**A table of density, elastic constant C33, formation energy and shear modulus for crystals of space group R3m that contain nickel**

Here we have 12 crystals of space group R3m that contain nickel, and for each one the table lists the density, elastic constant C33, formation energy and shear modulus, all calculated with MACE-MPA-0 in MACE.

| crystal | density (g/cm³) | C33 (GPa) | formation energy (eV/atom) | shear modulus (GPa) |
|---|---|---|---|---|
| SrZrNi2Sb2 | 6.5 | 62.1 | −0.68 | 36.1 |
| SrHfNi2Sb2 | 7.7 | 75.3 | −0.66 | 37.7 |
| SrTiNi2Sb2 | 6.3 | 90.9 | −0.62 | 36.8 |
| Al7GaNi4 | 4.5 | 176.3 | −0.44 | 48.2 |
| Hf2NiPtSn2 | 11.6 | 222.6 | −0.80 | 62.1 |
| Ta2Ni3Ru2Si8 | 7.1 | 254.9 | −0.29 | 34.0 |
| CoNi4Pd8Pt3 | 12.6 | 291.4 | 0.03 | 63.1 |
| MnFe2Co2NiPdPt | 10.3 | 296.5 | 0.03 | 63.5 |
| Ni2PdPt | 12.9 | 306.7 | 0.03 | 73.9 |
| Co3Ni4Pd8Pt | 11.0 | 312.3 | 0.06 | 69.8 |
| Ni2Pd2Rh3 | 11.0 | 368.7 | 0.05 | 95.8 |
| TaNi3CuW | 13.2 | 396.9 | −0.03 | 106.4 |

There's a trend here: go to a higher shear modulus and the elastic constant C33 tends to be higher too. Not every pair fits. With 37.7 GPa, SrHfNi2Sb2 has a higher shear modulus than Ta2Ni3Ru2Si8 (34.0 GPa), and still its elastic constant C33 of 75.3 GPa is lower than that of Ta2Ni3Ru2Si8, 254.9 GPa.